### Crystals that contain hafnium: formation energy and net spin moment per atom

This entry collects 7 crystals that contain hafnium. For each one I list the formation energy and net spin moment per atom, calculated in VASP at the PBEsol level.

| crystal | formation energy (eV/atom) | net moment per atom (μB) |
|---|---|---|
| ScHfFe4 (F-43m) | −0.3378 | 0.96 |
| Hf2VN3 (I4/mmm) | −1.6879 | 0.15 |
| Hf3VN4 (P4/mmm) | −1.7435 | 0.14 |
| HfVO4 (Cmmm) | −2.9496 | 0.17 |
| HfVO4 (Cm) | −2.9512 | 0.17 |
| HfTiNb2O8 (C222) | −2.9741 | 0.09 |
| Hf2TiWO8 (Pm) | −3.0155 | 0.06 |

Crystals with a larger net spin moment per atom mostly have a higher formation energy as well, though not in every case. HfVO4 (Cm) and Hf3VN4 do not fit the trend: net spin moment per atom 0.17 μB against 0.14 μB, yet formation energy −2.9512 eV/atom against −1.7435 eV/atom, so the formation energy of HfVO4 (Cm) is lower. The 4 crystals that contain oxygen have a mean formation energy of −2.9726 eV/atom, the others one of −1.2564 eV/atom. Of all rows, ScHfFe4 shows the highest formation energy, at −0.3378 eV/atom. The lowest formation energy belongs to Hf2TiWO8, at −3.0155 eV/atom.